Table of density and density of states near the Fermi level for crystals that contain oxygen

For 11 crystals that contain oxygen we calculated density and density of states near the Fermi level with r2SCAN, using the unnamed code, and collected the results in the table.

| crystal | density (g/cm³) | DOS within 0.2 eV of the Fermi level (states/eV per atom) |
|---|---|---|
| CsNO (Amm2) | 4.304 | 1.386 |
| KScNb2O6 (P4/mmm) | 4.828 | 0.487 |
| BiVO4 (P4/mmm) | 8.353 | 0.268 |
| SrNb2PbO6 (I-42m) | 7.248 | 0.324 |
| Ti4C3O (Cmmm) | 5.045 | 0.309 |
| Ti6O (P-31m) | 4.723 | 0.688 |
| HfTiNbO6 (Imm2) | 7.574 | 0.533 |
| VPb2O4 (I4/mmm) | 9.287 | 0.228 |
| CoPtO2 (R-3m) | 11.603 | 0.111 |
| SrCdOsO4 (I4mm) | 8.150 | 0.382 |
| IrO2 (rutile) | 11.696 | 0.473 |

Crystals with a higher density mostly have a lower density of states near the Fermi level. Compare IrO2 with BiVO4. With 11.696 g/cm³, IrO2 has a higher density than BiVO4 (8.353 g/cm³), and still its density of states near the Fermi level of 0.473 states/eV per atom is higher than that of BiVO4, which is 0.268 states/eV per atom. HfTiNbO6 and Ti4C3O also go against the tendency. The density of HfTiNbO6 is higher, at 7.574 g/cm³ compared with 5.045 g/cm³ for Ti4C3O, but its density of states near the Fermi level is higher, with 0.533 states/eV per atom against 0.309 states/eV per atom. For the density, the two ends of the table are CsNO at 4.304 g/cm³ and IrO2 at 11.696 g/cm³. For the 3 crystals that contain titanium, the mean density is 5.781 g/cm³. For all other crystals it is 8.184 g/cm³.

Whether all of these crystals can be made is not something these calculations tell us, and some are known only on paper.